## Computed volume per atom, formation energy and maximum atomic spin moment across crystals of three elements

Calculated volume per atom, formation energy and maximum atomic spin moment for 7 crystals of three elements (PBE+U, VASP 6.6.1). Mean atomic masses were taken from the formulae and are not outputs of the runs.

```
crystal    structure  volume per atom (Å³)  mean atomic mass (u)  formation energy (eV/atom)  max. spin moment of an atom (μB)
Na3VF8          Cmcm                  15.3                 22.66                       -2.91                              0.00
K2VO3           Cmcm                  16.3                 29.52                       -2.28                              1.06
K8CrO6        P6_3cm                  21.3                 30.72                       -1.59                              1.99
MnAg5F8          P-1                  16.5                 53.31                       -1.65                              3.88
MgFe11O16       Pmm2                  11.3                 31.95                       -1.77                              4.30
MnTl2O4       spinel                  15.1                 75.38                       -1.32                              4.57
Eu4ZrAl15       R-3m                  20.2                 55.19                       -0.20                              6.67
```

Eu4ZrAl15 has the largest maximum atomic spin moment, at 6.67 μB. Na3VF8 has the smallest, at 0.00 μB. Where the maximum atomic spin moment is larger, the mean atomic mass tends to be higher as well. Compare MgFe11O16 with MnAg5F8: MgFe11O16 has the larger maximum atomic spin moment (4.30 μB against 3.88 μB) but the lower mean atomic mass (31.95 u against 53.31 u).